**Defect formation energy, density of states near the Fermi level and maximum shift of a host atom of point defects in crystals that contain germanium**

The table below lists the defect formation energy, density of states near the Fermi level and maximum shift of a host atom of 8 point defects in crystals that contain germanium, all calculated with LDA in CP2K.

| crystal | crystal structure | defect | defect formation energy (eV) | DOS within 0.4 eV of the Fermi level (states/eV per atom) | max. shift of a host atom (Å) |
|---|---|---|---|---|---|
| Si3Ge4Sn | P3m1 | F interstitial, cell of 33 atoms | -2.85 | 0.080 | 0.04 |
| GeSn3 | P2/m | Ge-on-Sn antisite (next to 2 Ge and 2 Sn), cell of 32 atoms | 0.06 | 0.102 | 0.13 |
| Zr4Co7Ge6 | Im-3m | Co vacancy (6-fold site), cell of 33 atoms | 2.15 | 0.554 | 0.01 |
| SiGe5Sn2 | R3m | Ge-on-Sn antisite (next to 1 Ge and 3 Sn), cell of 32 atoms | -0.30 | 0.104 | 0.15 |
| Si2GeC | P-4m2 | Si-on-Ge antisite, −1% biaxial strain in the (001) plane, cell of 32 atoms | -0.18 | 0.140 | 0.03 |
| SiGe3Sn2 | P3m1 | Ge-on-Si antisite, cell of 24 atoms | -0.15 | 0.064 | 0.04 |
| Ge3Sn | P-4m2 | Ge interstitial, cell of 33 atoms | 3.07 | 0.250 | 0.12 |
| SiGe2Sn | P3m1 | Si-on-Ge antisite (site 4 of 4), cell of 32 atoms | 0.08 | 0.148 | 0.04 |

There is a general tendency for the density of states near the Fermi level to be higher where the defect formation energy is higher, with some exceptions. One pair that goes against the trend is the Ge-on-Sn antisite in GeSn3 and the Si-on-Ge antisite in Si2GeC. The defect formation energy is 0.06 eV for the Ge-on-Sn antisite in GeSn3 and -0.18 eV for the Si-on-Ge antisite in Si2GeC, while the density of states near the Fermi level is 0.102 states/eV per atom and 0.140 states/eV per atom, so the density of states near the Fermi level of the Ge-on-Sn antisite in GeSn3 is lower despite its higher defect formation energy. The density of states near the Fermi level spans from 0.064 states/eV per atom for the Ge-on-Si antisite in SiGe3Sn2 up to 0.554 states/eV per atom for the Co vacancy in Zr4Co7Ge6. These are neutral defects, and the energies assume that atoms are exchanged with the pure elements.